Crystals that contain thorium: Poisson's ratio, elastic constant C44, elastic constant C13 and Debye temperature

Listed below are 11 crystals that contain thorium with their Poisson's ratio, elastic constant C44, elastic constant C13 and Debye temperature. These are calculated values, obtained with r2SCAN in the unnamed code.

| crystal | structure | Poisson's ratio | C44 (GPa) | C13 (GPa) | elastic Debye temperature (K) |
|---|---|---|---|---|---|
| ThRb2F6 | P-62m | 0.3116 | 16 | 23.31 | 248 |
| Th5Sn3 | P6_3/mcm | 0.2836 | 33 | 33.84 | 205 |
| ThNa2F6 | P-62m | 0.3150 | 28 | 35.85 | 302 |
| ThAg2 | P6/mmm | 0.3190 | 32 | 59.70 | 217 |
| ThAl8Pd4 | I4/mmm | 0.2619 | 67 | 72.01 | 438 |
| ThAl8Cu4 | I4/mmm | 0.2777 | 59 | 74.64 | 427 |
| ThAl4C4 | I4/m | 0.2303 | 103 | 77.10 | 632 |
| ThRu2Ge2 | I4/mmm | 0.2942 | 77 | 105.59 | 343 |
| ThPd2Ge2 | I4/mmm | 0.3429 | 61 | 119.95 | 273 |
| ThOs2Ge2 | I4/mmm | 0.2970 | 83 | 123.39 | 311 |
| ThRu3B2 | P6/mmm | 0.3030 | 89 | 144.47 | 433 |

The elastic constant C13 ranges from 23.31 GPa for ThRb2F6 to 144.47 GPa for ThRu3B2. Crystals with a higher elastic constant C44 tend, on the whole, to have a higher elastic constant C13 as well.

An exception can be seen in ThAl4C4, whose elastic constant C44 (103 GPa) is higher than that of ThPd2Ge2 (61 GPa), while its elastic constant C13 (77.10 GPa) is lower than that of ThPd2Ge2 (119.95 GPa). Taking separately the 3 crystals that contain germanium, I find a mean elastic constant C13 of 116.31 GPa, compared with 65.11 GPa for the other crystals.